6 films that contain manganese, net spin moment per atom and ionisation energy. All values calculated with PBEsol in the unnamed plane-wave code.

```
crystal           crystal structure    film  net moment per atom (μB)  ionisation energy (eV)
V2Mn2O7(110)                   C2/m  10.0 Å                     0.909                     5.3
Mn2As2O7(110)                  C2/m  10.4 Å                     0.909                     5.3
Na2MnCl4(010)                  Pbam  17.6 Å                     0.714                     5.2
MnNiF6(11-20)                   R-3   9.9 Å                     0.625                     8.0
La2MgMnO6(11-20)                R-3   5.5 Å                     0.300                     5.3
Ca2Ti2MnO8(110)                C2/m   5.2 Å                     0.231                     5.3
```

The data show no clear dependence of net spin moment per atom on ionisation energy.